Each row of the table is one of 15 crystals that contain chromium. The columns give the Debye temperature, elastic constant C44 and bulk modulus. All entries were obtained with PET-OMat-S in UPET 0.3.1.

| crystal | elastic Debye temperature (K) | C44 (GPa) | bulk modulus (GPa) |
|---|---|---|---|
| CrCuTe2 (P-3m1) | 178.6 | 15 | 65 |
| NaCrSeS (R3m) | 344.6 | 25 | 53 |
| MnCrSe2 (P-3m1) | 267.3 | 31 | 37 |
| HfCrSiC (R3m) | 346.3 | 35 | 161 |
| CrFeN2 (P-4m2) | 437.6 | 55 | 198 |
| Li12CrMoN8 (P-4m2) | 780.1 | 65 | 83 |
| LaMnCrGe2 (I-4m2) | 342.2 | 66 | 77 |
| ZnCr4Ga (P4/nmm) | 433.2 | 68 | 78 |
| ZrTiCr2N4 (P4/mmm) | 675.9 | 89 | 191 |
| Cr2Ga (I4/mmm) | 476.9 | 94 | 131 |
| VCr2WN2 (P4mm) | 604.6 | 119 | 296 |
| VCrAs2 (P-3m1) | 385.9 | 131 | 75 |
| HfCrN2 (P-6m2) | 580.6 | 153 | 287 |
| NbCrWSi6 (I4mm) | 630.8 | 168 | 188 |
| CrWPN (P3m1) | 542.6 | 178 | 230 |

The bulk modulus ranges from 37 GPa for MnCrSe2 to 296 GPa for VCr2WN2. The bulk modulus and the Debye temperature tend to rise together. This holds for most, though not necessarily all, entries. CrFeN2 does not fit this pattern when set beside Li12CrMoN8. Its bulk modulus is higher, 198 GPa against 83 GPa. Its Debye temperature is lower, 437.6 K against 780.1 K. The mean bulk modulus is 238 GPa for the 3 crystals that contain tungsten. For the rest it is 120 GPa.